**Crystals that contain sulfur: elastic constant C44, shear modulus, bulk modulus and elastic constant C11**

Here are the elastic constant C44, shear modulus, bulk modulus and elastic constant C11 for 7 crystals that contain sulfur. All values were calculated with PBEsol+D3(BJ), using GPAW.

```
crystal	structure	C44 (GPa)	shear modulus (GPa)	bulk modulus (GPa)	C11 (GPa)
ZnS	zinc blende	49	34.5	84.5	112
Zn4SeS3	P-43m	46	32.9	80.9	107
Li2S	antifluorite	38	35.6	47.4	91
TlCuS2	P-4m2	29	21.2	74.5	113
BeCdSeS	P3m1	23	26.6	67.8	91
Cd2SeS	P-4m2	23	15.5	62.2	89
Hg2SeS	P-4m2	17	12.5	60.8	85
```

- As a rule, a higher elastic constant C11 goes with a higher bulk modulus in this table, with some exceptions.
- Li2S and Cd2SeS go against this. The elastic constant C11 of Li2S is higher (91 GPa against 89 GPa), but its bulk modulus is lower than that of Cd2SeS (47.4 GPa against 62.2 GPa).
- Of all the crystals here, ZnS has the highest bulk modulus (84.5 GPa), while Li2S has the lowest (47.4 GPa).